### Crystals that contain germanium: Young's modulus, volume per atom and minimum optical phonon frequency

Here we collect calculated values of the Young's modulus, volume per atom and minimum optical phonon frequency for 13 crystals that contain germanium. Every value comes from MACE-MPA-0 calculations run in MACE.

```
crystal,structure,Young's modulus (GPa),volume per atom (Å³),min. optical phonon at Γ (cm⁻¹)
SiGe5Sb8,Pm,23.50,32.126,29
Ge4SnPb3,P-43m,33.68,31.269,31
NbSi4Ge4C,R3m,53.72,19.322,33
GeSb7,R3m,28.25,31.306,47
Si10GePb,Cm,96.24,22.063,54
GeSn2N4,P2_1/m,96.14,15.518,60
Si3Ge2Sn,P3m1,83.32,23.526,61
NiRu2Si2Ge,P4/mmm,170.66,12.524,68
BaCaGe2O6,P4/mmm,256.82,11.727,70
Ni3PdGe4,P2_1/m,127.13,14.423,80
MgCoGeO4,Imma,166.80,10.811,116
MgGeSbN,P3m1,63.00,21.204,125
Mg2Ge,antifluorite,82.53,21.710,208
```

As a general trend, a crystal with a higher Young's modulus tends to have a smaller volume per atom. One case running against this is Si10GePb, whose Young's modulus (96.24 GPa) exceeds that of NbSi4Ge4C (53.72 GPa) while its volume per atom (22.063 Å³) is larger than that of NbSi4Ge4C (19.322 Å³). Compare also Si3Ge2Sn with MgGeSbN. Of the two, Si3Ge2Sn has the higher Young's modulus, 83.32 GPa as opposed to 63.00 GPa, and yet the larger volume per atom, 23.526 Å³ as opposed to 21.204 Å³. Of the crystals in the table, 3 contain antimony. Their volume per atom averages 28.212 Å³, against 18.289 Å³ for the others. Calculations of this kind do not show whether all of these crystals can actually be made, and some of them exist only on paper.